Computed density, Poisson's ratio and transverse speed of sound for crystals of four elements

Calculated values, SevenNet-l3i5 in SevenNet: density, Poisson's ratio and transverse speed of sound for 12 crystals of four elements, one row per crystal.

| crystal | structure | density (g/cm³) | Poisson's ratio | transverse speed of sound (km/s) |
|---|---|---|---|---|
| Sc2AsPO8 | I-4m2 | 3.92 | 0.2993 | 4.181 |
| AlGa2InO6 | R3 | 6.02 | 0.3036 | 3.753 |
| ZrTiSi3Ge | C2 | 5.19 | 0.2648 | 3.478 |
| Al2Ga3AsP4 | Imm2 | 3.61 | 0.2795 | 3.284 |
| BaSr2Ru3O9 | Cmmm | 6.51 | 0.3334 | 3.076 |
| Sc2CoMoO6 | C2/m | 4.58 | 0.2964 | 2.804 |
| La4B2N3O2 | Cm | 6.65 | 0.3382 | 2.714 |
| TaMoSiC | R3m | 9.74 | 0.3419 | 2.642 |
| VCo2PtSi2 | P2_1/m | 9.45 | 0.3674 | 2.511 |
| Na4SiGeS6 | Cm | 2.11 | 0.3276 | 2.164 |
| Li2BiSbO6 | R3 | 5.88 | 0.3585 | 1.894 |
| GaIn3Sb2As2 | R3m | 5.32 | 0.3182 | 1.768 |

The Poisson's ratio and the density tend to rise together in this table, although a few rows break the pattern. One exception is Na4SiGeS6: its Poisson's ratio is higher than that of ZrTiSi3Ge (0.3276 against 0.2648), yet its density is lower (2.11 g/cm³ against 5.19 g/cm³). Of all rows, VCo2PtSi2 shows the highest Poisson's ratio, at 0.3674. The lowest Poisson's ratio belongs to ZrTiSi3Ge, at 0.2648. Whether every crystal here can be made is not something these calculations show. Some are only on paper.